The following table gives the surface energy, density of states near the Fermi level, work function and mean nearest-neighbour distance for 10 films with (010) faces. Every entry is the result of a PBE calculation performed with Quantum ESPRESSO 7.5.

```
crystal       crystal structure    film  surface energy (J/m²)  DOS within 0.2 eV of the Fermi level (states/eV per atom)  work function (eV)  mean nearest-neighbour distance (Å)
Hf3O8(010)                 Cmmm  11.2 Å                  0.615                                                      1.217               6.809                                2.047
MoP2(010)                Cmc2_1  11.2 Å                  1.285                                                      0.262               4.793                                2.280
Te(010)                   Pm-3m  11.4 Å                  0.248                                                      0.521               4.667                                3.115
MnIrSi(010)                Pnma   3.9 Å                  2.085                                                      0.834               4.633                                2.445
ZrTiSi4(010)               Amm2   3.6 Å                  1.928                                                      0.967               4.516                                2.434
Ta2WCN2(010)               Amm2  18.4 Å                  3.181                                                      0.340               4.438                                2.053
HfTiC2(010)                Pmmn   9.1 Å                  1.622                                                      0.157               4.144                                2.189
TiSi(010)                  Pnma   5.5 Å                  1.897                                                      0.607               4.094                                2.450
VSi(010)                   Amm2   7.5 Å                  2.103                                                      0.704               4.094                                2.471
Zr2CoP(010)              P2_1/m   5.5 Å                  1.953                                                      1.025               3.435                                2.430
```

Of the crystals in the table, Hf3O8(010) has the highest density of states near the Fermi level, 1.217 states/eV per atom, and HfTiC2(010) the lowest, 0.157 states/eV per atom. Between density of states near the Fermi level and surface energy the table shows no evident connection.